For 6 crystals of space group Imm2 that contain nitrogen we compute the density, volume per atom and formation energy with PBEsol+D3(BJ) in SIESTA. The table gives the values.

| crystal | density (g/cm³) | volume per atom (Å³) | formation energy (eV/atom) |
|---|---|---|---|
| In3AsPN | 5.8 | 22.305 | -0.033 |
| Ga3AsPN | 5.2 | 17.456 | -0.273 |
| Ga2InN3 | 6.5 | 12.585 | -0.582 |
| BaSi6N8 | 3.9 | 11.843 | -1.498 |
| SrSi6N8 | 3.5 | 11.602 | -1.472 |
| CaSi6N8 | 3.1 | 11.480 | -1.424 |

The volume per atom is largest for In3AsPN, at 22.305 Å³, and smallest for CaSi6N8, at 11.480 Å³. In most cases a higher density comes with a larger volume per atom. A case that does not fit is the comparison of Ga2InN3 (density 6.5 g/cm³, volume per atom 12.585 Å³) with In3AsPN (density 5.8 g/cm³, volume per atom 22.305 Å³), where the higher density is accompanied by a smaller volume per atom. A crystal's density is its mean atomic mass divided by its volume per atom. For masses in u and volumes in Å³, the factor 1.6605 yields g/cm³. The mean volume per atom is 11.642 Å³ among the 3 crystals that contain silicon and 17.449 Å³ among the others.